# Crystals that contain indium compared by volume per atom and formation energy

Using VASP and PBEsol, the volume per atom and formation energy were calculated for 11 crystals that contain indium, as listed in the table below. The mean atomic mass needs no calculation, since the formula alone fixes it.

| crystal | structure | volume per atom (Å³) | formation energy (eV/atom) | mean atomic mass (u) |
|---|---|---|---|---|
| Sc2GaInN4 | R-3m | 11.095 | -1.01 | 41.3 |
| Sc2GaInN4 | Pm | 13.705 | -1.01 | 41.3 |
| Li4InAgGe2 | R-3m | 15.576 | -0.26 | 49.5 |
| InAg3 | Cm | 18.085 | 0.00 | 109.6 |
| Y4InCu3 | Im-3m | 21.814 | -0.25 | 82.6 |
| AlGaIn2SeS3 | Pm | 21.954 | -0.59 | 62.7 |
| In6AgHg | P-6m2 | 24.006 | 0.04 | 124.7 |
| AlGa3In2Sb6 | C222 | 24.145 | 0.01 | 99.7 |
| In3Pb | Cmmm | 26.807 | 0.00 | 137.9 |
| GaIn2SbAsP | Pc | 27.410 | -0.12 | 87.8 |
| GaIn3Bi2Sb2 | Cm | 34.617 | 0.00 | 134.5 |

The largest volume per atom belongs to GaIn3Bi2Sb2, and the smallest to Sc2GaInN4 (R-3m). A higher mean atomic mass tends to come with a larger volume per atom in this table.

In6AgHg does not fit this tendency. Its mean atomic mass is higher than that of GaIn2SbAsP (124.7 u against 87.8 u), yet its volume per atom is smaller (24.006 Å³ against 27.410 Å³). InAg3 and AlGaIn2SeS3 are a further exception. InAg3 has the higher mean atomic mass (109.6 u against 62.7 u), yet its volume per atom is smaller (18.085 Å³ against 21.954 Å³). On average, the volume per atom comes to 28.724 Å³ for the 3 crystals that contain antimony and to 19.130 Å³ for the remaining ones. Calculations of this type leave open whether every one of these crystals can be made, and some have only ever existed on paper.